The following table collects calculated values of the formation energy and mean nearest-neighbour distance for 17 crystals of two elements. Each value was obtained with AM05, as implemented in SIESTA 5.4.2.

```
crystal,structure,formation energy (eV/atom),mean nearest-neighbour distance (Å)
HgS,P4_2/mnm,-0.2557,2.524
In2Ni,antifluorite,-0.0237,2.656
NaCd,CsCl type,0.0184,3.188
MgS,rock salt,-1.4531,2.609
NiW2,fluorite,0.8699,2.469
InTe,rock salt,-0.3090,3.099
HgS,R3m,-0.2823,2.563
NbMo,CsCl type,-0.1241,2.768
AgW3,P2/m,0.5109,2.658
CaLi2,I4/mmm,-0.0036,3.172
Co3Au,Cu3Au type,0.2329,2.573
Na3N,P6/mmm,0.1986,2.478
SiO2,P6_222,-2.7543,1.622
Y2Zn17,R-3m,-0.2792,2.555
Cu2Si,P-62m,-0.0969,2.441
CoAu,R-3m,0.3979,2.674
Li2Ga5,P4/mbm,-0.1830,2.708
```

The mean nearest-neighbour distance ranges from 1.622 Å for SiO2 to 3.188 Å for NaCd. In this table, the formation energy and the mean nearest-neighbour distance show no clear relation.